Table of electron affinity and ionisation energy for sheets that contain germanium

Listed here are 9 sheets that contain germanium with their electron affinity and ionisation energy. These are calculated values, obtained with WC in Quantum ESPRESSO 7.5, not measurements. The crystal structures were relaxed beforehand with PBEsol, a different method from the one used for the values here.

| crystal | electron affinity (eV) | ionisation energy (eV) |
|---|---|---|
| Ge2SeS | 3.4 | 4.400 |
| GeSn2S3 | 3.2 | 4.576 |
| GeS | 3.4 | 4.615 |
| GeTe | 4.5 | 4.649 |
| GeBi2Te4 | 4.2 | 5.166 |
| Sc2GeTe4 | 4.5 | 5.253 |
| CdGeI6 | 5.7 | 6.017 |
| CdGeBr6 | 5.4 | 6.892 |
| CdGeCl6 | 5.0 | 7.655 |

The ionisation energy ranges from 4.400 eV for Ge2SeS to 7.655 eV for CdGeCl6. Broadly, the electron affinity follows the ionisation energy: a higher ionisation energy mostly goes with a larger electron affinity. Compare CdGeCl6 with CdGeI6: the ionisation energy of CdGeCl6 is higher (7.655 eV against 6.017 eV), while its electron affinity is smaller (5.0 eV against 5.7 eV). This runs against the tendency. The 3 crystals that contain cadmium have a mean ionisation energy of 6.855 eV. For the others the mean is 4.777 eV. GeSn2S3 and GeTe have nearly the same ionisation energy (4.576 eV and 4.649 eV), but clearly different electron affinities: 3.2 eV and 4.5 eV.